Calculations with optB88-vdW in CP2K 2026.2 provide the density of states near the Fermi level and outward shift of the neighbours of 6 point defects in crystals that contain molybdenum, which are set out in the table below.

| crystal | crystal structure | defect | DOS within 0.4 eV of the Fermi level (states/eV per atom) | mean outward shift of neighbours (Å) |
|---|---|---|---|---|
| NbW2MoSe8 | P-6m2 | Mo-on-W antisite, cell of 36 atoms | 0.26 | 0.01 |
| ReMo3S8 | Pmm2 | Mo vacancy (site 3 of 3), cell of 23 atoms | 0.63 | −0.01 |
| VReMo2S8 | Pmm2 | Mo-on-S antisite (next to 2 Mo and 1 Re), cell of 24 atoms | 0.33 | −0.14 |
| Ta2WMoS8 | Pmm2 | Ta vacancy (site 2 of 2), cell of 23 atoms | 0.53 | 0.04 |
| TaWMoS6 | – | S vacancy (next to 1 Ta and 2 W), sheet, cell of 26 atoms | 0.43 | 0.00 |
| TaMoSe2S2 | P-6m2 | Mo vacancy, cell of 23 atoms | 0.69 | −0.01 |

The density of states near the Fermi level offers little guidance as to the outward shift of the neighbours here, since the two show no clear connection across the table.